All effective hole mass and density values for the 16 crystals that contain lead below were calculated in GPAW at the PBE+D3(BJ) level.

```
crystal            hole mass (mₑ)  density (g/cm³)
PbO (Pmn2_1)                 3.20             9.73
PbO (P4/nmm)                 2.63             9.21
SnPbO2 (P4mm)                1.84             8.03
PbBi4Te7 (P-3m1)             0.07             8.02
ZrPbI2O2 (P4mm)              0.56             6.98
Hg2PbSeS2 (I-4m2)            0.39             6.89
HgPbI4 (P3m1)                0.85             6.53
ZnPbTe2 (P6_3mc)             0.31             6.48
CdPbTe2 (R3m)                0.39             6.44
PbI2 (P6_3mc)                0.72             6.09
Sr2SnPbF8 (P4mm)             2.24             5.53
Si4PbC5 (I-4)                0.49             5.46
CaPb2I6 (P3m1)               0.91             5.46
SnPbS4 (P3m1)                0.79             5.46
TiPbBr6 (R3)                 1.32             4.81
TiPbI3Cl3 (P3)               1.56             4.54
```

Within this set, knowing the effective hole mass of a crystal says little about its density. Among the 4 crystals that contain oxygen, the effective hole mass averages 2.06 mₑ, whereas the others give a mean of 0.84 mₑ. The effective hole mass is largest for PbO (Pmn2_1), at 3.20 mₑ, and smallest for PbBi4Te7, at 0.07 mₑ. These results say nothing about whether each of the crystals can be made, and several exist only on paper.